Minimum direct gaps of crystals that contain bromine

The following values of the minimum direct gaps refer to 15 crystals that contain bromine and were obtained from LDA calculations performed with GPAW with local orbitals. The crystal structures had been relaxed with PBE+D3(BJ) before these calculations were performed. The column giving the mean atomic mass follows from the formula and therefore carries no computational uncertainty.

```
crystal    structure  mean atomic mass (u)  minimum direct gap (eV)
TiBr2F2         Cmmm                    49                    0.486
CuSbBr2F2     Pmn2_1                    64                    0.769
LiGaBr4         Cmmm                    66                    0.797
ScNbP2Br2         Pm                    60                    0.808
SnBr2F2         Cmmm                    63                    0.927
AgSbBr4         P2/m                    92                    1.087
LiInBr4         Cmmm                    74                    1.145
AgSbBr2F2     Pmn2_1                    71                    1.695
HfTiBr8           P2                    87                    1.721
LiScBr4         Cmmm                    62                    1.823
LiAlBr4         Cmmm                    59                    2.108
HfBr2F2         Cmmm                    75                    2.123
ZrBr4           P2/c                    82                    2.623
LiSbBr2F2     Pmn2_1                    54                    2.713
BeBrCl          Pbam                    41                    5.614
```

At the upper end of the minimum direct gap values stands BeBrCl, with 5.614 eV. At the lower end stands TiBr2F2, with 0.486 eV. Comparing the minimum direct gap with the mean atomic mass across the table reveals no evident trend. For LiAlBr4 2.108 eV, LiGaBr4 0.797 eV, LiInBr4 1.145 eV, which differ only by one element moving down a group of the periodic table, the minimum direct gap changes direction along the series.